Films that contain iron: calculated density of states near the Fermi level and net spin moment per atom

We report the density of states near the Fermi level and net spin moment per atom of 6 films that contain iron, calculated at the HSE06 level with the unnamed plane-wave code. Structural relaxation was carried out beforehand at the r2SCAN level.

```
crystal          crystal structure   film  DOS within 0.2 eV of the Fermi level (states/eV per atom)  net moment per atom (μB)
FeSn(10-11)                 P6/mmm  5.2 Å                                                        0.3                     1.428
GaFe3(311)              Cu3Au type  6.5 Å                                                        0.3                     2.135
Fe3Pt(311)              Cu3Au type  6.6 Å                                                        0.3                     2.482
Al3Fe4(001)                 I4/mmm  9.8 Å                                                        0.3                     1.483
Al5Fe3(110)                 P4/mmm  4.1 Å                                                        0.3                     0.855
Fe2Co3Ge(10-10)              P-3m1  6.9 Å                                                        0.2                     1.934
```

For the crystals listed, knowledge of the density of states near the Fermi level gives little indication of the net spin moment per atom. Values of the net spin moment per atom range from 0.855 μB for Al5Fe3(110) to 2.482 μB for Fe3Pt(311).